**Calculated surface energy and mean nearest-neighbour distance of films that contain silicon**

The table lists the surface energy and mean nearest-neighbour distance of 12 films that contain silicon, calculated with MACE-MPA-0 in MACE.

| crystal | crystal structure | film | surface energy (J/m²) | mean nearest-neighbour distance (Å) |
|---|---|---|---|---|
| CoNi2Si6(110) | Immm | 12.3 Å | 1.3 | 2.3025 |
| TiSi(001) | Pnma | 19.9 Å | 2.4 | 2.4561 |
| ScIrSi3(100) | I4mm | 4.1 Å | 1.1 | 2.4674 |
| FeSi(110) | CsCl type | 5.8 Å | 1.8 | 2.3624 |
| Co2NiSi6(100) | Immm | 3.8 Å | 1.5 | 2.3034 |
| TaIrSi2(100) | Pmn2_1 | 6.2 Å | 1.4 | 2.4653 |
| CaHfSi2(010) | Amm2 | 8.0 Å | 1.4 | 2.6359 |
| VCo2MoSi2(100) | Pmn2_1 | 5.3 Å | 2.7 | 2.3007 |
| Si3GeSnC3(11-20) | R3m | 6.7 Å | 1.0 | 1.9661 |
| WMo2Si6(001) | C222 | 19.7 Å | 2.0 | 2.5381 |
| FeMoSi2(001) | P2_1 | 9.4 Å | 2.4 | 2.3720 |
| TiNbSi2Ge2(100) | C2 | 8.6 Å | 1.7 | 2.6003 |

VCo2MoSi2(100) has the highest surface energy (2.7 J/m²) and Si3GeSnC3(11-20) the lowest (1.0 J/m²). The values show no clear connection between surface energy and mean nearest-neighbour distance. Averaged over the 3 crystals that contain molybdenum, the surface energy is 2.4 J/m², compared with 1.5 J/m² for the remaining crystals.